# A table of density and volume per atom for crystals that contain scandium

VASP 6.6.1 calculations at the PBE level supplied the density and volume per atom of the 10 crystals that contain scandium collected here. The mean atomic mass is not a calculated result. It follows directly from the chemical formula.

```
crystal               density (g/cm³)  volume per atom (Å³)  mean atomic mass (u)
ScIn3SbP (P4/mmm)                4.87                  30.8                 90.36
Sc2Cd (antifluorite)             4.19                  26.7                 67.44
Sc3Re (I4/mmm)                   6.80                  19.6                 80.27
LiSc4 (Pm-3m)                    2.16                  28.7                 37.35
ScSbSe3 (P6/mmm)                 4.23                  31.7                 80.73
Sc2Ta3O (P6/mmm)                 8.37                  21.4                108.13
ScAl7N8 (Fmm2)                   3.45                  10.4                 21.62
ScHf2 (P6/mmm)                   9.92                  22.4                133.98
ScAl3F (P4_2/mcm)                1.70                  28.3                 28.98
Sc2SnSe5 (P-3m1)                 4.41                  28.4                 75.43
```

In this table, volume per atom and density show no clear relation. A crystal's density equals mean atomic mass over volume per atom. In units of u and Å³, the factor 1.6605 converts this ratio to g/cm³.